With MGGAC in VASP, the minimum direct gaps were calculated for 7 crystals of two elements. The results are listed in the table. A separate method, r2SCAN+D3(BJ), was used earlier to relax the structures. No calculation gives the mean atomic mass. It is read from the formula.

\begin{tabular}{lrr}
\hline
crystal & mean atomic mass (u) & minimum direct gap (eV) \\
\hline
Se2C (rutile) & 56.7 & 2.80 \\
AsS2 (C2/m) & 46.3 & 2.02 \\
InTe (P-6m2) & 121.2 & 1.61 \\
InSe (P-6m2) & 96.9 & 1.61 \\
PS2 (C2/m) & 31.7 & 2.12 \\
BiS2 (C2/m) & 91.0 & 1.86 \\
InSe (R3m) & 96.9 & 1.62 \\
\hline
\end{tabular}

A tendency is seen between mean atomic mass and minimum direct gap. Where the mean atomic mass is higher, the minimum direct gap is mostly smaller. One exception is Se2C compared with AsS2: Se2C has the higher mean atomic mass of the two (56.7 u against 46.3 u), yet its minimum direct gap is larger (2.80 eV against 2.02 eV). The crystals that contain indium number 3. A mean minimum direct gap of 1.61 eV is found for them, against 2.20 eV for the rest.